**Crystals that contain cobalt: net spin moment per atom, density of states near the Fermi level and degree of spin polarisation near the Fermi level**

The table below lists the net spin moment per atom, density of states near the Fermi level and degree of spin polarisation near the Fermi level of 9 crystals that contain cobalt, as calculated with PBEsol in the unnamed plane-wave code.

| crystal | net moment per atom (μB) | DOS within 0.2 eV of the Fermi level (states/eV per atom) | degree of spin polarisation (%) |
|---|---|---|---|
| Ga3Co2Ir (P4/mmm) | 0.10 | 0.4 | 25 |
| Mn2GaCo4Pb (R-3m) | 1.15 | 0.5 | 68 |
| NbCo (CsCl type) | 0.85 | 0.9 | 13 |
| Fe2Co4Ni (C2/m) | 1.73 | 1.0 | 62 |
| FeCo2 (Cmcm) | 1.84 | 1.1 | 38 |
| Co3Ni3Cu2 (P-4m2) | 0.82 | 1.3 | 74 |
| Co3Ni3Ru (R3m) | 0.88 | 1.3 | 53 |
| CoCuAg2 (Heusler) | 0.38 | 1.5 | 80 |
| SmCoAsF (P4/nmm) | 1.56 | 2.4 | 86 |

The net spin moment per atom is largest for FeCo2, at 1.84 μB, and smallest for Ga3Co2Ir, at 0.10 μB. Knowing the density of states near the Fermi level of a crystal in this table does not allow a reliable estimate of its net spin moment per atom.